# Calculated values of maximum shift of a host atom, defect formation energy, density of states near the Fermi level and outward shift of the neighbours across oxygen vacancies

For 9 oxygen vacancies, the table reports the maximum shift of a host atom, defect formation energy, density of states near the Fermi level and outward shift of the neighbours. All entries come from PBEsol calculations that we run in VASP.

```
crystal,crystal structure,defect,max. shift of a host atom (Å),defect formation energy (eV),DOS within 0.4 eV of the Fermi level (states/eV per atom),mean outward shift of neighbours (Å)
CsW3O9,P6/mmm,"O vacancy (4-fold site), cell of 25 atoms",0.8,5.29,0.174,0.46
CsO2,I4/mmm,"O vacancy, cell of 23 atoms",0.6,0.52,1.708,-0.63
RuBiO3,R3c,"O vacancy, cell of 29 atoms",0.5,3.13,0.569,-0.18
Ag3O4,P2_1/c,"O vacancy (site 1 of 2), cell of 27 atoms",0.3,0.91,0.389,-0.19
TaNb3O8,Cmmm,"O vacancy (site 2 of 3), cell of 23 atoms",0.3,5.75,0.291,-0.05
TaCrO4,Cmmm,"O vacancy (next to 2 Cr and 1 Ta), cell of 23 atoms",0.3,5.12,0.162,0.14
AgO,P4_2/mmc,"O vacancy, cell of 31 atoms",0.2,0.80,0.428,-0.24
Ir2RuWO8,Cmm2,"O vacancy (site 2 of 4), cell of 23 atoms",0.2,3.52,0.478,-0.14
Ba3Ti2TaO9,P4/mmm,"O vacancy (site 2 of 4), cell of 29 atoms",0.1,6.32,0.272,0.09
```

The table spans defect formation energy values between 0.52 eV, for the O vacancy in CsO2, and 6.32 eV, for the O vacancy in Ba3Ti2TaO9. A higher defect formation energy mostly goes with a larger outward shift of the neighbours in this set. The trend does not hold for the O vacancy in TaNb3O8 and the O vacancy in TaCrO4. Although the defect formation energy of the O vacancy in TaNb3O8 is higher (5.75 eV against 5.12 eV), its outward shift of the neighbours is smaller (−0.05 Å against 0.14 Å). For the 3 entries that contain tantalum, the average defect formation energy comes to 5.73 eV, while the remaining entries average 2.36 eV. The defects here are neutral. Their energies assume that atoms are exchanged with the pure elements.